**Overview of density and volume per atom for crystals that contain phosphorus**

For 9 crystals that contain phosphorus we calculated the density and volume per atom with PET-OMAD-S in UPET 0.3.1, and the results are in the table below. The mean atomic mass column is taken from the formula rather than from the calculations.

| crystal | structure | density (g/cm³) | volume per atom (Å³) | mean atomic mass (u) |
|---|---|---|---|---|
| ZrCu2P2 | P-3m1 | 6.199 | 15.0 | 56.1 |
| Li6AsP | P-6m2 | 2.039 | 15.0 | 18.4 |
| Si3P4 | I-43d | 2.742 | 18.0 | 29.7 |
| HgP4 | P2_1/c | 5.202 | 20.7 | 64.9 |
| Ga2SbP | P-4m2 | 5.052 | 24.0 | 73.0 |
| Al2Ga4Sb3P3 | P3m1 | 4.506 | 24.3 | 65.9 |
| LiAlPI | R3m | 3.141 | 25.3 | 47.9 |
| AlIn3As3P | Pm | 4.997 | 26.1 | 78.4 |
| In2AsP | Pmm2 | 5.200 | 26.8 | 83.9 |

Looking at the 3 crystals that contain aluminium, their volume per atom averages 25.2 Å³. The other crystals average 19.9 Å³. On the whole, the mean atomic mass and the volume per atom go up together: a higher mean atomic mass tends to come with a larger volume per atom. The trend breaks for HgP4 and LiAlPI. HgP4 has a mean atomic mass of 64.9 u and LiAlPI one of 47.9 u, yet the volume per atom is 20.7 Å³ for HgP4 and 25.3 Å³ for LiAlPI, so smaller for HgP4.